The table lists the formation energy and density of states near the Fermi level of 18 crystals of space group C2/m, calculated with PBE in CP2K 2026.2. Mean atomic masses are obtained from the formulas, independently of any calculation.

| crystal | formation energy (eV/atom) | mean atomic mass (u) | DOS within 0.2 eV of the Fermi level (states/eV per atom) |
|---|---|---|---|
| Ti2Nb5 | 0.01 | 80.0 | 1.55 |
| Zr2NbV2Re | -0.17 | 93.9 | 1.16 |
| TiW2 | -0.05 | 138.5 | 0.91 |
| Cr2AuRuO4 | -1.21 | 58.3 | 0.69 |
| Zr6CuAu2 | -0.34 | 111.6 | 0.59 |
| Al4Ni3 | -0.39 | 40.6 | 0.51 |
| Nb2W3 | -0.05 | 147.5 | 0.51 |
| Nb2V2WMo | -0.05 | 94.6 | 0.50 |
| TiAl4 | -0.19 | 31.2 | 0.49 |
| AlIn6 | 0.06 | 102.3 | 0.45 |
| TiTa2VC4 | -0.73 | 63.6 | 0.43 |
| TaW4 | -0.07 | 183.3 | 0.37 |
| Ta2VMoC4 | -0.45 | 69.6 | 0.37 |
| Nb2CN | -0.86 | 53.0 | 0.36 |
| Ta4VC5 | -0.66 | 83.5 | 0.35 |
| ZrTiNb2N4 | -1.42 | 47.6 | 0.34 |
| Al3Ir | -0.46 | 68.3 | 0.31 |
| W2MoSi6 | -0.40 | 70.2 | 0.09 |

Highest value of formation energy: AlIn6, 0.06 eV/atom. Lowest value: ZrTiNb2N4, -1.42 eV/atom. In most cases, a crystal whose mean atomic mass is higher also has a higher formation energy. Compare Ta4VC5 with TiAl4: the mean atomic mass is 83.5 u and 31.2 u, so Ta4VC5 has the higher mean atomic mass. The formation energy of Ta4VC5 (-0.66 eV/atom) is nevertheless lower than that of TiAl4 (-0.19 eV/atom). Another counterexample: the mean atomic mass is higher for Zr6CuAu2 (111.6 u) than for Ti2Nb5 (80.0 u), whereas the formation energy is lower for Zr6CuAu2 (-0.34 eV/atom) than for Ti2Nb5 (0.01 eV/atom). Mean formation energy: -0.12 eV/atom for the 5 crystals that contain tungsten, -0.52 eV/atom for the rest.